Summary of distance to the site's neighbours and maximum gap near the Fermi level for point defects in crystals that contain oxygen

The table lists the distance to the site's neighbours and maximum gap near the Fermi level of 16 point defects in crystals that contain oxygen, calculated with r2SCAN+D3(BJ) in the unnamed plane-wave code.

| crystal | crystal structure | defect | mean distance to neighbours (Å) | max. gap near the Fermi level (eV) |
|---|---|---|---|---|
| Ta2O5 | Cmmm | Ge-doped, cell of 28 atoms | 1.90 | 1.811 |
| Mg3Zn2O5 | R-3m | Al-doped, cell of 70 atoms | 1.96 | 3.205 |
| NbGaO4 | P2/c | Mo-doped, cell of 48 atoms | 1.98 | 2.327 |
| Zr3TiO8 | P-43m | Hf-doped, cell of 48 atoms | 1.99 | 3.965 |
| Mg4CdO5 | I4/m | B-doped, cell of 40 atoms | 2.00 | 2.458 |
| LiTaO3 | R3c | 7.14% Te | 2.04 | 2.598 |
| TiO2 | I4_1/amd | Sc-doped, cell of 30 atoms | 2.06 | 2.647 |
| Ba2ZrO4 | I4/mmm | Sc-doped, cell of 35 atoms | 2.11 | 3.736 |
| ZrO2 | Pca2_1 | Sn-doped, cell of 24 atoms | 2.15 | 4.279 |
| Ga3InCu4O8 | P2/m | Hg-doped, cell of 32 atoms | 2.15 | 0.448 |
| SnO2 | Pbcn | 12.5% F | 2.24 | 1.125 |
| HfO2 | Pca2_1 | 6.25% Y | 2.27 | 4.897 |
| Al2Ga2SnO8 | C2/m | 2.5% Cl | 2.41 | 3.512 |
| LaGaSe2O | Pca2_1 | Zn-doped, cell of 40 atoms | 2.43 | 2.011 |
| YTaO4 | P2/c | 6.25% Se | 2.46 | 3.686 |
| CdSn2O3 | C2/m | Cl-doped, cell of 36 atoms | 2.83 | 1.100 |

The largest distance to the site's neighbours in the table is found for Cl-doped CdSn2O3 (2.83 Å), the smallest for Ge-doped Ta2O5 (1.90 Å). Within this set, the maximum gap near the Fermi level cannot be inferred from the distance to the site's neighbours, as no clear relation between them is seen. Although the distance to the site's neighbours is almost equal for SnO2 with 12.5% F and HfO2 with 6.25% Y (2.24 Å against 2.27 Å), the maximum gap near the Fermi level differs clearly, at 1.125 eV and 4.897 eV. The 3 crystals that contain tin have a mean distance to the site's neighbours of 2.49 Å, the others one of 2.12 Å.